Listed below are effective electron mass and band gap for 6 crystals that contain selenium. None of the values is measured, since all come from optB88-vdW calculations in SIESTA. The crystal structures were relaxed beforehand with PBE.

| crystal | electron mass (mₑ) | band gap (eV) |
|---|---|---|
| Al2Se3 (Cc) | 0.21 | 2.09 |
| Ge3SeS5 (C2) | 0.41 | 1.94 |
| GeSeS (Cc) | 0.37 | 1.72 |
| Ge2Se3S (P1) | 0.34 | 1.53 |
| Ga2Se3 (Cc) | 0.14 | 0.97 |
| In2Se3 (Cc) | 0.12 | 0.54 |

The data show a tendency for the effective electron mass and the band gap to move together. A crystal with a larger effective electron mass mostly has a larger band gap. The trend does not hold for GeSeS relative to Al2Se3. The effective electron mass is larger for GeSeS (0.37 mₑ) than for Al2Se3 (0.21 mₑ). The band gap of GeSeS (1.72 eV) is nonetheless smaller than that of Al2Se3 (2.09 eV). Crystals that contain sulfur number 3 in this table. Their mean effective electron mass is 0.37 mₑ, compared with 0.16 mₑ for the others. At 0.41 mₑ, the effective electron mass of Ge3SeS5 is the largest in the set. At 0.12 mₑ, that of In2Se3 is the smallest.